## Crystals that contain hydrogen: calculated minimum direct gaps

Using GPAW 26.7.0, I obtained the minimum direct gaps of 15 crystals that contain hydrogen at the HSE06@PBE level. These calculated values are listed in the table. Before these calculations, I had relaxed all structures with PBE. The mean atomic mass is given for reference and comes from the chemical formula, not from any calculation.

```
crystal              mean atomic mass (u)  minimum direct gap (eV)
KAs2HO6 (P2_1/c)                     28.6                     4.58
CdHSCl (P6_3mc)                      45.2                     3.53
AlH3 (R-3c)                           7.5                     3.37
InHO (Fddd)                          43.9                     3.36
NaH (rock salt)                      12.0                     5.75
CaHClO (P6_3mc)                      23.1                     6.68
HgHF (half-Heusler)                  73.5                     2.35
Ag2HBr (P4/nmm)                      74.2                     2.07
KNaTe2H2 (Pm)                        53.2                     2.91
KLiTe2H2 (Pm)                        50.5                     3.11
AlH3 (Cmcm)                           7.5                     4.34
NaH2N (Fddd)                          9.8                     3.20
Ba2H3S6N (P-62m)                     40.3                     1.72
Ba2H3NO6 (P-62m)                     32.3                     4.71
TaHO2 (P4/mmm)                       53.5                     2.79
```

The minimum direct gap ranges from 1.72 eV for Ba2H3S6N to 6.68 eV for CaHClO. On the whole, the minimum direct gap falls as the mean atomic mass rises: where the mean atomic mass is higher, the minimum direct gap is mostly smaller. An exception is KNaTe2H2: its mean atomic mass of 53.2 u is higher than that of Ba2H3S6N (40.3 u), but its minimum direct gap is larger, 2.91 eV compared with 1.72 eV.